# Films with (010) faces and their ionisation energy and electron affinity

The ionisation energy and electron affinity of 8 films with (010) faces are given below. Each value is a calculated result. The calculations used PBEsol in VASP. The geometry of each crystal was first relaxed with r2SCAN.

| crystal | crystal structure | film | ionisation energy (eV) | electron affinity (eV) |
|---|---|---|---|---|
| CaCl2(010) | Pnnm | 13.0 Å | 7.782 | 2.523 |
| Sc2InN3(010) | Immm | 9.2 Å | 4.104 | 2.971 |
| AlBN2(010) | Pmc2_1 | 10.1 Å | 5.316 | 3.124 |
| Pb5Se2S3(010) | Immm | 12.2 Å | 4.515 | 3.363 |
| Al6SbAs3P2(010) | Cm | 12.1 Å | 5.260 | 3.895 |
| Al2GaAs3(010) | Imm2 | 12.2 Å | 5.170 | 4.196 |
| HfTiS4(010) | Pc | 18.6 Å | 6.004 | 5.354 |
| B4PN3(010) | Cm | 4.1 Å | 5.863 | 5.839 |

The electron affinity does not follow the ionisation energy in any clear way here.